**Notes on films with (010) faces: ionisation energy, band gap and electron affinity**

Each row is one of 11 films with (010) faces. The columns hold the ionisation energy, band gap and electron affinity. We calculated them in CP2K 2026.2 with LDA. The crystal structures were relaxed beforehand with a different method, PBEsol.

```
crystal         crystal structure             film  ionisation energy (eV)  band gap (eV)  electron affinity (eV)
GaHO2(010)                   Pnma            4.5 Å                   8.749           2.64                   6.105
Ga3AlN4(010)                   Cm            6.3 Å                   6.233           2.06                   4.173
Cd2SnO4(010)                 Pbam            5.0 Å                   6.043           0.85                   5.197
CsI3(010)                    Pnma           13.6 Å                   5.887           1.74                   4.151
GaInN2(010)                    Cm            5.0 Å                   5.685           0.59                   5.093
ZrTiPb2O6(010)               Amm2            4.0 Å                   5.309           1.23                   4.077
TiO2(010)                  P2_1/c            9.7 Å                   4.481           2.01                   2.468
Ag2Te(010)                 P2_1/c            4.4 Å                   4.457           0.25                   4.208
Si4GeSn(010)                 Imm2  8.0 Å, H-capped                   4.442           0.90                   3.541
CsInTe3(010)               P2_1/c           19.9 Å                   4.384           0.95                   3.433
CaAgSb(010)                  Pnma            9.1 Å                   3.974           0.32                   3.651
```

GaHO2(010) has the largest electron affinity in the table, at 6.105 eV. TiO2(010) has the smallest electron affinity, at 2.468 eV. In most cases a larger electron affinity goes with a higher ionisation energy. The tendency does not always hold. For CaAgSb(010) the electron affinity is 3.651 eV, for TiO2(010) it is 2.468 eV. The ionisation energy of CaAgSb(010) is 3.974 eV, which is lower than the 4.481 eV of TiO2(010). Compare GaInN2(010) with Ga3AlN4(010) as well. For GaInN2(010), the electron affinity is larger: 5.093 eV against 4.173 eV. The ionisation energy of GaInN2(010) is lower all the same, with 5.685 eV against 6.233 eV. The mean electron affinity is 5.124 eV for the 3 crystals that contain gallium. It is 3.841 eV for all the others.